For 10 sulfur-doped crystals, we report the substitution energy and maximum gap near the Fermi level as obtained from calculations with r2SCAN, run in the unnamed code.

| crystal | crystal structure | defect | substitution energy (eV) | max. gap near the Fermi level (eV) |
|---|---|---|---|---|
| SiC | R3m | S-doped, cell of 70 atoms | 4.2 | 2.327 |
| GeSe2 | I-42d | S-doped, cell of 48 atoms | -0.1 | 2.007 |
| PbSe | rock salt | S-doped, cell of 32 atoms | 0.0 | 0.631 |
| CdTe | wurtzite | S-doped, cell of 36 atoms | -0.3 | 1.149 |
| ZrSiO4 | I4_1/a | S-doped, cell of 24 atoms | 5.6 | 3.335 |
| Ga4Sb2AsP | Pm | S-doped, cell of 32 atoms | 0.4 | 0.264 |
| BaAl2O4 | P6_322 | S-doped, cell of 42 atoms | 3.5 | 4.411 |
| Ba2LaNbO6 | C2/m | S-doped, cell of 40 atoms | 2.9 | 3.334 |
| Cu2GeO4 | I4_1/amd | S-doped, cell of 28 atoms | 2.7 | 0.494 |
| CdSnO3 | R-3 | S-doped, cell of 40 atoms | 2.8 | 1.374 |

The maximum gap near the Fermi level ranges from 0.264 eV for S-doped Ga4Sb2AsP up to 4.411 eV for S-doped BaAl2O4. A higher substitution energy mostly goes together with a larger maximum gap near the Fermi level in this set, with some exceptions. An example that runs the other way is S-doped Ga4Sb2AsP, whose substitution energy of 0.4 eV is higher than the -0.3 eV of S-doped CdTe, while its maximum gap near the Fermi level, 0.264 eV, is smaller than the 1.149 eV found for S-doped CdTe. Splitting the table into the 5 crystals that contain oxygen and all others gives mean maximum gaps near the Fermi level of 2.590 eV and 1.276 eV, respectively. The defects considered here are neutral, with energies given for atoms exchanged with the pure elements.